Calculated formation energy, minimum direct gap and mean nearest-neighbour distance of crystals that contain lead

In this exercise we examine 8 crystals that contain lead. The table reports their formation energy, minimum direct gap and mean nearest-neighbour distance, each calculated with WC as implemented in SIESTA 5.4.2.

| crystal | structure | formation energy (eV/atom) | minimum direct gap (eV) | mean nearest-neighbour distance (Å) |
|---|---|---|---|---|
| Ca2TiPbO6 | Fm-3m | -2.466 | 1.93 | 2.123 |
| ZnPbSeS | R3m | -0.488 | 1.56 | 2.513 |
| ZrTiPb2O6 | P4/mmm | -2.526 | 1.65 | 2.145 |
| HfTiPb2O6 | Amm2 | -2.591 | 2.58 | 2.041 |
| SnPbO3 | P4mm | -1.477 | 1.61 | 2.149 |
| PbTe | rock salt | -0.405 | 0.73 | 3.234 |
| HgPbS2 | P3m1 | -0.389 | 1.20 | 2.607 |
| Pb3TeSe2 | Immm | -0.535 | 0.34 | 3.083 |

Of the crystals in the table, HgPbS2 has the highest formation energy, at -0.389 eV/atom, and HfTiPb2O6 the lowest, at -2.591 eV/atom. A larger mean nearest-neighbour distance is generally accompanied by a higher formation energy in this table. The tendency does not hold in every case. Compare ZrTiPb2O6 and Ca2TiPbO6: the former has the larger mean nearest-neighbour distance (2.145 Å against 2.123 Å), but its formation energy is lower (-2.526 eV/atom against -2.466 eV/atom).